On the formation energy, volume per atom and density of crystals of space group R-3m that contain tellurium

We calculated the formation energy, volume per atom and density of 14 crystals of space group R-3m that contain tellurium with PBE, using VASP 6.6.1, and the results are given below.

| crystal | formation energy (eV/atom) | volume per atom (Å³) | density (g/cm³) |
|---|---|---|---|
| Ga2TeN | 0.2808 | 17.7 | 6.589 |
| Li4Tl2TeC | 0.1412 | 19.8 | 6.033 |
| Hg2TeS | 0.0488 | 25.3 | 9.189 |
| AuSbTe2 | −0.0597 | 27.8 | 8.571 |
| Ge2TeSe | −0.1342 | 24.9 | 5.873 |
| Bi4Te3 | −0.1717 | 36.0 | 8.032 |
| HfSn3Te8 | −0.2449 | 33.6 | 6.410 |
| ZnPbTe2 | −0.2569 | 29.3 | 7.476 |
| HgPb3Te4 | −0.2898 | 33.8 | 8.192 |
| Sn4Te3Se | −0.3203 | 31.5 | 6.162 |
| Sn2TeS | −0.3330 | 28.6 | 5.773 |
| Pb8TeSeS6 | −0.5212 | 28.4 | 7.516 |
| LaAuTe2 | −0.7849 | 31.0 | 7.925 |
| KLaTe2 | −1.4984 | 39.7 | 4.531 |

Of all entries, the volume per atom was largest for KLaTe2 (39.7 Å³) and smallest for Ga2TeN (17.7 Å³). Crystals with a higher formation energy mostly had a smaller volume per atom. Bi4Te3 and Pb8TeSeS6 went against this. Bi4Te3 had the higher formation energy, −0.1717 eV/atom against −0.5212 eV/atom, but its volume per atom, 36.0 Å³, was larger than the 28.4 Å³ of Pb8TeSeS6.

Compared with measurements, PBE usually gives slightly larger volumes and therefore slightly lower densities.